Crystals that contain nitrogen and their bulk modulus, elastic constant C11 and Young's modulus

Calculations with PBEsol in the unnamed code gave the bulk modulus, elastic constant C11 and Young's modulus of 15 crystals that contain nitrogen. The table shows the results.

\begin{tabular}{lrrrr}
\hline
crystal & structure & bulk modulus (GPa) & C11 (GPa) & Young's modulus (GPa) \\
\hline
Y2GaN3 & P3m1 & 123.11 & 174.22 & 93.5 \\
Ga3AsPN & P3m1 & 90.72 & 144.73 & 114.4 \\
MgZr2IN3 & P4/mmm & 112.84 & 311.16 & 146.5 \\
MgSnN2 & P3m1 & 121.81 & 214.64 & 147.2 \\
AlIn4N5 & R3m & 144.76 & 235.24 & 152.9 \\
MgGeN2 & P3m1 & 137.52 & 250.61 & 182.0 \\
AlGa2In3N6 & P3m1 & 157.32 & 253.82 & 184.5 \\
YScIn2N4 & R-3m & 183.10 & 350.88 & 245.6 \\
Ge3Sn3N8 & R-3m & 198.89 & 379.35 & 288.6 \\
TiTaCN & P-6m2 & 281.79 & 524.43 & 313.9 \\
Cr4C3N & Pm-3m & 286.98 & 603.82 & 357.4 \\
Zr2TiNbN4 & P4/mmm & 288.99 & 601.79 & 420.3 \\
Hf2NbCN2 & P3m1 & 282.57 & 515.62 & 452.3 \\
Ti4BN3 & Pm-3m & 270.64 & 558.79 & 456.9 \\
Si3Ge3N8 & R-3m & 272.64 & 592.50 & 499.7 \\
\hline
\end{tabular}

The bulk modulus ranges from 90.72 GPa for Ga3AsPN to 288.99 GPa for Zr2TiNbN4. The bulk modulus and the elastic constant C11 tend to rise together. A higher bulk modulus usually goes with a higher elastic constant C11. AlIn4N5 and MgZr2IN3 break the pattern. The bulk modulus is 144.76 GPa for AlIn4N5 and 112.84 GPa for MgZr2IN3. The elastic constant C11 is 235.24 GPa for AlIn4N5 and 311.16 GPa for MgZr2IN3, so that of AlIn4N5 is lower.

Not all of these crystals may be possible to make. The calculations do not settle this, and some exist only on paper.